Gallium vacancies compared by gap between filled and empty levels and maximum atomic spin moment

Calculations with LDA in GPAW gave the gap between filled and empty levels and maximum atomic spin moment of the 8 gallium vacancies in this table. Before these calculations, the crystal structures were relaxed with PBEsol.

\begin{tabular}{lrrrr}
\hline
crystal & crystal structure & defect & gap between filled and empty levels (eV) & max. spin moment of an atom (μB) \\
\hline
AlGa4Sb5 & R3m & Ga vacancy (site 3 of 4), cell of 29 atoms & 0.0 & 0.08 \\
AlGaO3 & Cm & Ga vacancy (6-fold site), cell of 29 atoms & 0.0 & 0.29 \\
AlGa5N6 & P31m & Ga vacancy (site 1 of 2), cell of 35 atoms & 0.0 & 0.23 \\
GaAlN2 & Cm & Ga vacancy (site 2 of 3), cell of 35 atoms & 0.1 & 0.23 \\
Ga5InN6 & R3 & Ga vacancy (site 2 of 3), cell of 23 atoms & 0.1 & 0.27 \\
BaCaGa4O8 & Imm2 & Ga vacancy, cell of 27 atoms & 0.2 & 0.38 \\
GaN & zinc blende & Ga vacancy, cell of 31 atoms & 0.2 & 0.22 \\
GaAl3N4 & C222 & Ga vacancy, −2.4\% biaxial strain in the (110) plane, cell of 31 atoms & 0.3 & 0.24 \\
\hline
\end{tabular}

Here the maximum atomic spin moment does not follow the gap between filled and empty levels in any clear pattern. Of these, the Ga vacancy in BaCaGa4O8 has the largest maximum atomic spin moment (0.38 μB) and the Ga vacancy in AlGa4Sb5 the smallest maximum atomic spin moment (0.08 μB). For the 5 crystals that contain aluminium, the mean maximum atomic spin moment is 0.21 μB. For the rest it is 0.29 μB.